For 9 titanium-doped crystals, the change in volume per atom and distance to the site's neighbours given here were obtained from calculations with HSE06, performed in the unnamed code.

| crystal | crystal structure | defect | change in volume (%) | mean distance to neighbours (Å) |
|---|---|---|---|---|
| LaVO4 | P2_1/c | Ti-doped, cell of 24 atoms | 1.59 | 1.82 |
| MgBi2O6 | P4_2/mnm | Ti-doped, cell of 36 atoms | -1.75 | 1.97 |
| ZrO2 | Pca2_1 | Ti-doped, cell of 48 atoms | -0.34 | 2.11 |
| YZrN2 | R-3m | Ti-doped, cell of 28 atoms | -1.39 | 2.24 |
| VIr3 | Cu3Au type | Ti-doped, cell of 32 atoms | 0.45 | 2.71 |
| Mo3Se4 | R-3 | Ti-doped, cell of 28 atoms | 1.77 | 2.77 |
| Nb3Au2 | I4/mmm | Ti-doped, cell of 25 atoms | -0.29 | 3.02 |
| Nb3In | Pm-3n | Ti-doped, cell of 32 atoms | 0.08 | 3.08 |
| Zr5Ge3 | P6_3/mcm | Ti-doped, cell of 32 atoms | -0.77 | 3.22 |

The largest distance to the site's neighbours in the table belongs to Ti-doped Zr5Ge3, with 3.22 Å. The smallest distance to the site's neighbours is that of Ti-doped LaVO4, with 1.82 Å. The change in volume per atom does not follow the distance to the site's neighbours in any recognizable way across the crystals listed. Among the crystals in the table, 3 contain oxygen. Their mean distance to the site's neighbours is 1.97 Å, compared with 2.84 Å for the remainder.